# Computed minimum direct gaps for a set of crystals of space group R3m that contain tellurium

The following table summarises calculated minimum direct gaps for 11 crystals of space group R3m that contain tellurium, obtained with HSE06 in VASP 6.6.1. All structures entering these calculations had previously been relaxed with PBEsol. The column for the mean atomic mass requires no calculation, as its values are determined by the chemical formula alone.

```
crystal     minimum direct gap (eV)  mean atomic mass (u)
Mg2TeSe                        2.60                  63.8
GeTe                           0.73                 100.1
Zn5Hg2TeS6                     0.35                  74.9
Zn4HgTe5                       1.31                 110.0
Mg5TeS4                        2.04                  37.7
GePb4TeSe4                     0.66                 134.5
MgCdTeS                        1.58                  74.1
GaCuTeS                        1.53                  73.2
Cd2TeS                         0.92                  96.1
MgPb4TeSe4                     0.73                 129.7
Ge4SnTe4S                      0.67                  95.2
```

- In these crystals, a higher mean atomic mass generally goes along with a smaller minimum direct gap.
- The trend does not hold for every pair. For Zn4HgTe5 the mean atomic mass is 110.0 u, higher than the 74.9 u of Zn5Hg2TeS6, but the minimum direct gap of Zn4HgTe5 is 1.31 eV, which is larger than the 0.35 eV found for Zn5Hg2TeS6.
- Although the mean atomic mass of Zn5Hg2TeS6 (74.9 u) is close to that of MgCdTeS (74.1 u), the minimum direct gap is 0.35 eV for the one and 1.58 eV for the other.